Calculations with r2SCAN in VASP supplied the band gap on the k-point mesh and net spin moment per atom of the 10 crystals of four elements shown in the table. Before these calculations, the structures had been relaxed using PBE+U. Zero stands for any gap under 0.1 eV.

\begin{tabular}{lrrr}
\hline
crystal & structure & gap on the k-point mesh (eV) & net moment per atom (μB) \\
\hline
SrMnTlO3 & Cmce & 0.0 & 0.7 \\
SrMn2Ru2O9 & Cmcm & 0.0 & 1.0 \\
Ba4CaV5O15 & P4/m & 0.0 & 0.2 \\
LiV8GaO16 & P-1 & 0.2 & 0.0 \\
Li3Cr2CuF12 & P-3 & 0.3 & 0.2 \\
Ca3Ti2VO9 & Cmcm & 0.3 & 0.1 \\
K4VNi2O6 & C2/m & 0.7 & 0.1 \\
Mn2Bi3Sb3O14 & R-3m & 1.2 & 0.0 \\
Ba2VGaO6 & Fm-3m & 1.7 & 0.0 \\
ScVCd2O6 & Cmc2\_1 & 2.5 & 0.0 \\
\hline
\end{tabular}

In most pairs of crystals, the one whose net spin moment per atom is larger has the smaller band gap on the k-point mesh. Take K4VNi2O6 and LiV8GaO16. The net spin moment per atom of K4VNi2O6 is larger, 0.1 μB against 0.0 μB, but its band gap on the k-point mesh, 0.7 eV, is larger than that of LiV8GaO16, 0.2 eV.